## A comparison of effective hole mass and effective electron mass across crystals that contain selenium

For this report I calculated the effective hole mass and effective electron mass of 6 crystals that contain selenium, using PW91 in PySCF 2.15.1, and the results are gathered in the table below. Before these calculations, the structures were relaxed using a different method, PBE. Unlike the other columns, the mean atomic mass comes straight from the formula rather than from the calculations.

```
crystal,structure,hole mass (mₑ),mean atomic mass (u),electron mass (mₑ)
Cs2Se3,Cmc2_1,2.515,100.5,0.5
HgSe,P3_221,2.473,139.8,0.7
Cs4TeSe5,Cm,2.160,105.4,0.5
Cs4Te5Se,Cm,1.853,124.9,0.4
Cs2TeSe2,Cmc2_1,1.517,110.3,0.5
MgSe,rock salt,0.353,51.6,0.3
```

On the whole, crystals with a larger effective hole mass also have a larger effective electron mass, although the pattern is not perfect. One exception concerns Cs2Se3 and HgSe. The effective hole mass is larger for Cs2Se3 (2.515 mₑ) than for HgSe (2.473 mₑ), while the effective electron mass of Cs2Se3, at 0.5 mₑ, is smaller than that of HgSe, at 0.7 mₑ.

Cs2Se3 and HgSe have almost the same effective hole mass (2.515 mₑ and 2.473 mₑ), but their effective electron mass differs clearly, at 0.5 mₑ and 0.7 mₑ. Looking at the effective electron mass, the two ends of the range are HgSe at 0.7 mₑ and MgSe at 0.3 mₑ.